Computed effective electron mass, band gap and effective hole mass for crystals of three elements

The table lists the effective electron mass, band gap and effective hole mass of 8 crystals of three elements, calculated with r2SCAN+D3(BJ) in the unnamed plane-wave code. The crystal structures were relaxed beforehand with PBE+D3(BJ).

<table>
<tr><th>crystal</th><th>electron mass (mₑ)</th><th>band gap (eV)</th><th>hole mass (mₑ)</th></tr>
<tr><td>Sc2I3Br3 (R3)</td><td>2.13</td><td>2.39</td><td>0.712</td></tr>
<tr><td>Sn5Se3S7 (P3m1)</td><td>0.37</td><td>0.73</td><td>0.588</td></tr>
<tr><td>Sc2H3Br3 (R32)</td><td>0.87</td><td>2.24</td><td>0.524</td></tr>
<tr><td>Ga3Te2Se (Cm)</td><td>0.24</td><td>1.10</td><td>0.371</td></tr>
<tr><td>BiSbS3 (C2/m)</td><td>0.20</td><td>0.44</td><td>0.297</td></tr>
<tr><td>Hf5Se3S7 (P3m1)</td><td>0.55</td><td>0.38</td><td>0.276</td></tr>
<tr><td>GaIn3Se4 (P3m1)</td><td>0.11</td><td>0.67</td><td>0.196</td></tr>
<tr><td>In2TeSe (R3m)</td><td>0.08</td><td>0.42</td><td>0.140</td></tr>
</table>

As a tendency, the band gap is larger for the crystals with a larger effective hole mass. Sn5Se3S7 does not follow this tendency: its effective hole mass is larger than that of Sc2H3Br3 (0.588 mₑ compared with 0.524 mₑ), yet its band gap is smaller (0.73 eV compared with 2.24 eV). The 5 crystals that contain selenium have a mean band gap of 0.66 eV. For the others, the mean is 1.69 eV. The band gap ranges from 0.38 eV for Hf5Se3S7 to 2.39 eV for Sc2I3Br3.